## Elastic constant C33 and formation energy for a set of crystals that contain tellurium

The table lists the elastic constant C33 and formation energy of 6 crystals that contain tellurium, calculated with PBE+D3(BJ) in the unnamed code.

| crystal | C33 (GPa) | formation energy (eV/atom) |
|---|---|---|
| Ga3InTe4 (P3m1) | 33.0 | -0.29 |
| HfTeS (P6_3mc) | 40.1 | -1.09 |
| GaTlTeSe (P-6m2) | 40.8 | -0.22 |
| ZrWTe2S2 (P-6m2) | 55.5 | -0.79 |
| WMoTe4 (P-6m2) | 69.0 | -0.17 |
| TeSe3 (P3_121) | 86.0 | 0.01 |

The highest formation energy belongs to TeSe3, at 0.01 eV/atom. The lowest formation energy belongs to HfTeS, at -1.09 eV/atom. The formation energy mostly follows the elastic constant C33: crystals with a higher elastic constant C33 generally show a higher formation energy. Not every pair follows the tendency. HfTeS has the higher elastic constant C33 (40.1 GPa, compared with 33.0 GPa for Ga3InTe4), yet its formation energy is lower (-1.09 eV/atom, compared with -0.29 eV/atom). The elastic constant C33 of HfTeS (40.1 GPa) is close to that of GaTlTeSe (40.8 GPa). Their formation energy, however, differs clearly, at -1.09 eV/atom against -0.22 eV/atom.